For 11 crystals that contain arsenic, we worked out the volume per atom and density. The method was PBEsol, and the program was GPAW 26.7.0. The table shows the values. We did not calculate the mean atomic mass. It comes directly from the formula of each crystal. We cannot tell from these calculations whether every crystal here can be made. Some are only on paper.

| crystal | structure | mean atomic mass (u) | volume per atom (Å³) | density (g/cm³) |
|---|---|---|---|---|
| Ta2AsP | Pc | 117 | 16.29 | 11.9 |
| CsZn4AsN2 | P4/mmm | 62 | 17.05 | 6.1 |
| Sr2Pd4BiAsP2 | Amm2 | 95 | 19.88 | 7.9 |
| Cu3AgAs4S4 | Pm | 61 | 19.88 | 5.1 |
| RbZn4As3 | P4/mmm | 71 | 21.77 | 5.5 |
| AlAs | zinc blende | 51 | 22.97 | 3.7 |
| Mg3As2 | Pn-3m | 45 | 23.40 | 3.2 |
| AlGaInAs3 | Pmn2_1 | 73 | 24.57 | 4.9 |
| AgSn2AsBr2 | P-6m2 | 97 | 26.22 | 6.1 |
| AlIn3Sb2As2 | Fmm2 | 96 | 29.67 | 5.4 |
| K2Li2AsBr | R3m | 41 | 32.45 | 2.1 |

In most cases, a higher mean atomic mass goes with a higher density. There may be exceptions. The trend does not hold for AlIn3Sb2As2 and CsZn4AsN2. AlIn3Sb2As2 has a mean atomic mass of 96 u and CsZn4AsN2 one of 62 u. Still, the density of AlIn3Sb2As2 is lower: 5.4 g/cm³ against 6.1 g/cm³. Density is mass per volume. AlIn3Sb2As2 has heavier atoms, but its volume per atom is 29.67 Å³, while that of CsZn4AsN2 is 17.05 Å³. This is why AlIn3Sb2As2 is less dense.